### The Poisson's ratio, formation energy and bulk modulus of crystals of space group Cm that contain sulfur

With SevenNet-l3i5+D3(BJ) in SevenNet, the Poisson's ratio, formation energy and bulk modulus were calculated for 9 crystals of space group Cm that contain sulfur. The results are listed in the table.

| crystal | Poisson's ratio | formation energy (eV/atom) | bulk modulus (GPa) |
|---|---|---|---|
| Mg8TeSeS6 | 0.3663 | −1.364 | 54.7 |
| WMo2Se3S3 | 0.2914 | −0.819 | 62.1 |
| Mo4Te3SeS4 | 0.3577 | −0.653 | 49.0 |
| Ga3In3Se4S2 | 0.3183 | −0.540 | 29.2 |
| Sn4Se5S3 | 0.2718 | −0.432 | 30.4 |
| Sn2Se3S | 0.2740 | −0.410 | 29.8 |
| In6Te5S | 0.3070 | −0.323 | 24.8 |
| Bi2Sb2Te5S | 0.3110 | −0.233 | 36.1 |
| BiSb2AsTe4S2 | 0.3015 | −0.176 | 27.1 |

At the top of the range in formation energy stands BiSb2AsTe4S2, with −0.176 eV/atom. At the bottom stands Mg8TeSeS6, with −1.364 eV/atom. On the whole, the bulk modulus is lower in crystals whose formation energy is higher. The trend is not without exceptions. Bi2Sb2Te5S is an exception. Its formation energy is higher than that of Ga3In3Se4S2 (−0.233 eV/atom against −0.540 eV/atom). Yet its bulk modulus, 36.1 GPa, is higher than that of Ga3In3Se4S2, 29.2 GPa. If only the 6 crystals that contain selenium are taken, the mean formation energy is −0.703 eV/atom. For the others, the mean is −0.244 eV/atom.